The values in the following table, the lattice parameter a and density of 9 crystals of space group Pm-3m that contain iron, were obtained from PBE calculations in VASP.

| crystal | a (Å) | density (g/cm³) |
|---|---|---|
| Fe3N2 | 3.73 | 6.26 |
| Fe3PdC | 3.77 | 8.88 |
| AlFe3B | 3.78 | 6.31 |
| AlFe4 | 4.28 | 5.29 |
| MgFe3O | 4.48 | 3.85 |
| NbFe3Sn | 4.66 | 6.23 |
| Li3FeSb | 5.02 | 2.60 |
| CsSc3Fe | 5.12 | 4.00 |
| Na3FeSb | 5.88 | 2.02 |

The lattice parameter a ranges from 3.73 Å for Fe3N2 up to 5.88 Å for Na3FeSb. The lattice parameter a and the density largely run against each other: a larger lattice parameter a usually comes with a lower density. Fe3PdC and Fe3N2 provide a counterexample. The lattice parameter a of Fe3PdC is larger (3.77 Å against 3.73 Å), but the density of Fe3PdC is higher (8.88 g/cm³ against 6.26 g/cm³).